## Sheets that contain molybdenum: layer spacing, energy above the bulk, mean nearest-neighbour distance and band gap

The table lists layer spacing, energy above the bulk, mean nearest-neighbour distance and band gap for 18 sheets that contain molybdenum. All values were calculated with r2SCAN+D3(BJ) in VASP 6.6.1.

```
crystal        form  layer spacing (Å)  energy above the bulk (J/m²)  mean nearest-neighbour distance (Å)  band gap (eV)
VMoS4      2 layers               6.02                           0.5                                 2.35          0.000
VWMoS6     2 layers               6.01                           0.5                                 2.37          0.000
MoS2       5 layers               6.18                           0.5                                 2.40          1.109
ReMoSeS3   2 layers               6.25                           0.5                                 2.40          0.000
WMoSeS3    3 layers               6.31                           0.5                                 2.42          0.645
W2MoSe3S3  2 layers               6.43                           0.5                                 2.44          1.284
WMo3Se4S4  2 layers               6.34                           0.5                                 2.44          0.916
Mo2Se3S    2 layers               6.40                           0.5                                 2.46          1.160
TaMoSe2S2  2 layers               6.14                           0.5                                 2.47          0.000
Mo2TeSe2S  2 layers               7.04                           0.4                                 2.49          1.343
MoTeS      3 layers               6.61                           0.7                                 2.52          0.000
MoSe2      5 layers               6.53                           0.5                                 2.53          1.065
WMoSe4     3 layers               6.53                           0.5                                 2.53          1.198
Mo3TeSe5   2 layers               6.66                           0.4                                 2.55          1.149
NbMoSe4    2 layers               6.36                           0.5                                 2.55          0.000
MoPI       2 layers               6.35                           1.0                                 2.56          0.000
TiMoTe4    2 layers               6.71                           0.6                                 2.73          0.000
MoTe4Br    2 layers               6.66                           0.3                                 2.76          1.165
```

In this table, a larger mean nearest-neighbour distance tends to go with a larger layer spacing. The tendency has exceptions. Compare MoPI with Mo2TeSe2S. The mean nearest-neighbour distance is 2.56 Å for MoPI and 2.49 Å for Mo2TeSe2S, so it is larger for MoPI. The layer spacing is 6.35 Å for MoPI and 7.04 Å for Mo2TeSe2S, which is smaller for MoPI. For MoTe4Br, the mean nearest-neighbour distance is 2.76 Å. No other crystal in the table reaches this value. At the other end, VMoS4 has the smallest mean nearest-neighbour distance, 2.35 Å.